## Point defects in crystals that contain platinum: defect formation energy, maximum shift of a host atom and outward shift of the neighbours from calculations

The table below lists 11 point defects in crystals that contain platinum with their defect formation energy, maximum shift of a host atom and outward shift of the neighbours. All of these values come from MACE-MPA-0 calculations run in MACE.

| crystal | crystal structure | defect | defect formation energy (eV) | max. shift of a host atom (Å) | mean outward shift of neighbours (Å) |
|---|---|---|---|---|---|
| Pt2Sn3 | P6_3/mmc | Sn vacancy (6-fold site), cell of 29 atoms | 0.54 | 0.3 | 0.198 |
| PtBi | NiAs type | Bi vacancy, cell of 47 atoms | 1.96 | 0.1 | 0.073 |
| Al5Ni2Cu2Pt | P3m1 | Al-on-Cu antisite (next to 7 Al, 3 Cu and 1 Pt), cell of 30 atoms | -0.23 | 0.1 | 0.047 |
| NaLiPt4 | F-43m | Pt-on-Li antisite, cell of 24 atoms | 2.37 | 0.0 | -0.012 |
| Be12Pt | I4/mmm | Be vacancy (site 1 of 3), cell of 51 atoms | 0.30 | 0.3 | -0.024 |
| CuPt | R-3m | Cu-on-Pt antisite, cell of 32 atoms | -0.05 | 0.0 | -0.028 |
| Al3CuPt | P3m1 | Cu vacancy, cell of 29 atoms | 0.80 | 0.1 | -0.034 |
| LiZnPt6 | P4/mmm | Pt vacancy (next to 2 Li, 8 Pt and 2 Zn), cell of 31 atoms | 1.54 | 0.1 | -0.046 |
| GaInPt | half-Heusler | Pt-on-In antisite, cell of 24 atoms | 0.79 | 0.1 | -0.055 |
| Al10Co3PtRh | Pm | Al vacancy (site 6 of 10), cell of 29 atoms | 1.93 | 0.4 | -0.071 |
| Ni3Pd2Pt3Si4 | Pm | Pd vacancy (12-fold site), cell of 23 atoms | 1.30 | 0.2 | -0.098 |

If you look for a relation between the outward shift of the neighbours and the defect formation energy here, you won't find a clear one. Of all the crystals here, the Pt-on-Li antisite in NaLiPt4 has the highest defect formation energy, at 2.37 eV, and the Al-on-Cu antisite in Al5Ni2Cu2Pt has the lowest, at -0.23 eV.

The energies refer to neutral defects, where atoms are exchanged with the pure elements.